A survey of crystals of space group R3m: computed transverse speed of sound and bulk modulus

The following table reports calculated values of the transverse speed of sound and bulk modulus for 12 crystals of space group R3m, obtained at the PBEsol level in the unnamed code.

\begin{tabular}{lrr}
\hline
crystal & transverse speed of sound (km/s) & bulk modulus (GPa) \\
\hline
MoGeC2 & 3.6 & 198 \\
VGa3O7 & 3.3 & 142 \\
BaTiO3 & 3.1 & 123 \\
CuSiAsS & 3.1 & 87 \\
Cu3AgGe4P4S4 & 2.7 & 83 \\
Al4CdAs4Te & 2.7 & 64 \\
Si3Ge4Pb & 2.5 & 64 \\
InHgPSe & 1.8 & 59 \\
GaAlSb2 & 2.5 & 53 \\
Li4Ag2PbBi & 1.6 & 46 \\
Sn4Te3Se & 1.9 & 39 \\
Pb4Te3Se & 1.7 & 39 \\
\hline
\end{tabular}

Taken together, the entries show the bulk modulus growing with the transverse speed of sound in most cases, so that a higher transverse speed of sound mostly goes with a higher bulk modulus. One departure from the trend concerns Sn4Te3Se and Li4Ag2PbBi. Although the transverse speed of sound of Sn4Te3Se is higher, at 1.9 km/s compared with 1.6 km/s, its bulk modulus is lower, 39 GPa against 46 GPa. A mean transverse speed of sound of 1.8 km/s is found for the 3 crystals that contain selenium, whereas the others reach an average of 2.8 km/s.

It should be kept in mind that such calculations cannot establish whether every one of these crystals can actually be made, and some are known only on paper.